# Computed band gaps for crystals of space group P2_1/c that contain sulfur

The table lists the band gaps of 8 crystals of space group P2_1/c that contain sulfur, which we calculate with PBE in GPAW. The calculations start from structures relaxed with PBEsol. We take the mean atomic mass from the formula, so it does not depend on the calculations.

| crystal | band gap (eV) | mean atomic mass (u) |
|---|---|---|
| RbHSO4 | 5.7 | 26.08 |
| PdSeS | 0.0 | 72.48 |
| Na2Zn2S3 | 2.2 | 38.99 |
| CsHSO4 | 5.8 | 32.85 |
| ZrS2 | 0.6 | 51.78 |
| FeSbS | 0.6 | 69.89 |
| KHSO4 | 5.7 | 19.45 |
| BaSnS2 | 1.7 | 80.04 |

Crystals with a larger band gap tend to have a lower mean atomic mass, although the trend is not strict. The tendency does not hold for CsHSO4 and KHSO4. With a band gap of 5.8 eV, CsHSO4 exceeds KHSO4 (5.7 eV) in this respect, but its mean atomic mass of 32.85 u is higher than that of KHSO4, which is 19.45 u. Crystals that contain oxygen, 3 in number, reach a mean band gap of 5.7 eV, while the others reach 1.0 eV. With 5.8 eV, CsHSO4 tops the table in band gap, and PdSeS comes last with 0.0 eV.